For 16 crystals that contain gallium, the minimum direct gaps were calculated with LAK, using VASP 6.6.1, and are collected in the following table. Structural relaxation had been carried out beforehand with r2SCAN. The column with the mean atomic mass is given by the formula alone and is not a calculated result.

```
crystal,structure,minimum direct gap (eV),mean atomic mass (u)
AlGa6InSb8,F-43m,0.58,95.9
Al5GaAs3P3,P3m1,2.48,43.5
Al2GaAs2P,P3m1,2.30,50.8
AgGaS2,I-42d,1.98,60.4
YAl2Ga3N6,P-4m2,2.46,36.3
Y4AlGaN6,Cm,2.67,44.7
Ga5SbAs3P,R3m,0.42,72.6
Sc2AlGaN4,P3m1,3.57,30.3
Ti2GaPt2Sb,I-42d,0.99,112.9
ScAl2Ga3N6,P-4m2,3.30,32.7
GaInAsN,Pmc2_1,0.35,68.4
GaIn5N6,Amm2,0.80,60.7
Ga2O3,C2/m,3.26,37.5
Ga4SbP2N,P-4m2,0.24,59.6
Sr3Ga2O6,I4/mmm,2.71,45.3
Ga4TeSeS2,Fmm2,0.42,68.7
```

A tendency can be seen for the minimum direct gap to be smaller where the mean atomic mass is higher. This does not hold for Ti2GaPt2Sb and Ga4SbP2N. The mean atomic mass of Ti2GaPt2Sb is higher (112.9 u against 59.6 u), but its minimum direct gap is larger, at 0.99 eV against 0.24 eV. Another case of this kind is given by AlGa6InSb8 and GaInAsN. The mean atomic mass of AlGa6InSb8 is higher, at 95.9 u against 68.4 u, but the minimum direct gap of AlGa6InSb8 is larger, with 0.58 eV compared with 0.35 eV for GaInAsN. The mean atomic mass is almost equal for AgGaS2 (60.4 u) and Ga4SbP2N (59.6 u), whereas the minimum direct gap differs clearly, at 1.98 eV against 0.24 eV. A mean minimum direct gap of 0.56 eV is found for the 4 crystals that contain antimony, compared with 2.19 eV for the rest. The minimum direct gap is largest for Sc2AlGaN4 (3.57 eV) and smallest for Ga4SbP2N (0.24 eV).